Listed: ionisation energy, electron affinity and band gap of 9 films with (001) faces. All values were calculated with PBEsol in Quantum ESPRESSO. The calculations used structures previously relaxed with PBE.

| crystal | crystal structure | film | ionisation energy (eV) | electron affinity (eV) | band gap (eV) |
|---|---|---|---|---|---|
| KF(001) | rock salt | 8.1 Å | 6.0 | 0.792 | 5.24 |
| KNaTe(001) | Pnma | 9.4 Å | 3.5 | 1.700 | 1.81 |
| HfSiO4(001) | P2_1/c | 7.5 Å | 5.8 | 2.602 | 3.21 |
| ZrO2(001) | I4_1/amd | 8.1 Å | 6.0 | 2.794 | 3.21 |
| ScTaO4(001) | P2/c | 5.2 Å | 6.9 | 3.907 | 2.95 |
| SnSe(001) | rock salt | 9.0 Å | 4.3 | 3.974 | 0.32 |
| Ge(001) | diamond | 14.4 Å, H-capped | 4.6 | 4.111 | 0.47 |
| HfGeO4(001) | I4_1/a | 5.3 Å | 7.4 | 4.175 | 3.23 |
| CdSe2(001) | Pa-3 | 13.5 Å | 5.0 | 4.447 | 0.53 |

- A tendency is seen for the ionisation energy to be higher in crystals whose band gap is larger.
- Against the tendency, the ionisation energy of KNaTe(001) is lower than that of Ge(001) (3.5 eV against 4.6 eV), although KNaTe(001) has the larger band gap (1.81 eV against 0.47 eV).
- Similar band gap, different ionisation energy: HfSiO4(001) has 3.21 eV and 5.8 eV, HfGeO4(001) has 3.23 eV and 7.4 eV.
- The band gap ranges from 0.32 eV for SnSe(001) to 5.24 eV for KF(001).
- Split by whether they contain oxygen, the crystals give mean band gaps of 3.15 eV (4 crystals) and 1.67 eV (the rest).